We calculated the density of states near the Fermi level and Fermi velocity of 6 crystals that contain nitrogen with PBE, using Quantum ESPRESSO 7.5, and collected the results in the table below. The crystal structures had been relaxed with PBEsol before these calculations. Values of the mean atomic mass were taken from the formula of each crystal rather than from the calculations.

| crystal | structure | DOS within 0.2 eV of the Fermi level (states/eV per atom) | mean Fermi velocity (×10⁵ m/s) | mean atomic mass (u) |
|---|---|---|---|---|
| NbMoN2 | P-3m1 | 0.386 | 6.126 | 54 |
| TaN | rock salt | 0.408 | 9.702 | 97 |
| WN | C2/m | 0.198 | 6.180 | 99 |
| TaVCN | P3m1 | 0.612 | 3.251 | 64 |
| Ni2BrN | P3m1 | 0.972 | 2.291 | 53 |
| VN | NiAs type | 0.460 | 2.762 | 32 |

The highest Fermi velocity in the table was found for TaN, at 9.702 ×10⁵ m/s, and the lowest for Ni2BrN, at 2.291 ×10⁵ m/s. The data showed a general tendency for the mean atomic mass to be higher where the Fermi velocity was higher. The tendency did not hold for NbMoN2 compared with TaVCN: with a higher Fermi velocity (6.126 ×10⁵ m/s against 3.251 ×10⁵ m/s), NbMoN2 had a lower mean atomic mass, 54 u against 64 u. The mean atomic mass of NbMoN2 (54 u) and that of WN (99 u) differed clearly, although their Fermi velocity was nearly the same, at 6.126 ×10⁵ m/s and 6.180 ×10⁵ m/s.